## Calculated mean nearest-neighbour distance, density and formation energy for crystals that contain selenium

The table below gives the mean nearest-neighbour distance, density and formation energy of 14 crystals that contain selenium, calculated with SevenNet-l3i5 in SevenNet 0.13.0. Unlike the other columns, the mean atomic mass needs no calculation, since the formula alone fixes it.

```
crystal              mean nearest-neighbour distance (Å)  density (g/cm³)  mean atomic mass (u)  formation energy (eV/atom)
Mg2Zn2Se3S (Pm)                                     2.46            3.811                    56                       -1.01
Ti3Se4 (P6_3/m)                                     2.56            5.003                    66                       -1.24
Cd6TeSe2S3 (Cm)                                     2.63            5.045                    88                       -0.59
Cd4TeSeS2 (Cm)                                      2.63            5.073                    90                       -0.57
ZrSe2 (fluorite)                                    2.87            5.661                    83                       -1.08
HgSnPb4Se6 (P-3m1)                                  3.03            7.812                   135                       -0.46
Cd2SeS (R-3m)                                       2.80            6.257                    84                       -0.49
CsLuSeS (P2_1/m)                                    2.94            5.789                   105                       -1.76
Zn3CdSe4 (Amm2)                                     2.50            4.899                    78                       -0.63
Sn4SeS7 (R3m)                                       2.61            4.324                    65                       -0.37
Zn2Hg2TeSe2S (P3m1)                                 2.54            6.391                   106                       -0.37
Ga3In3TeSe5 (Pm)                                    2.83            5.902                    90                       -0.38
YBiSeO2 (Cmcm)                                      2.49            7.234                    82                       -2.00
SnSe2O6 (P2_1/c)                                    1.77            4.300                    41                       -1.04
```

In most cases, going to a crystal with a higher density also brings a higher mean atomic mass. A counterexample is YBiSeO2, which has a higher density than Cd4TeSeS2 (7.234 g/cm³ against 5.073 g/cm³) and still a mean atomic mass that is lower (82 u against 90 u). Cd4TeSeS2 is less dense than YBiSeO2 even though its atoms are heavier. The reason is that they take up more room, with a volume per atom of 29.47 Å³ against 18.77 Å³. Density is mean atomic mass over volume per atom, so the extra volume more than offsets the extra mass.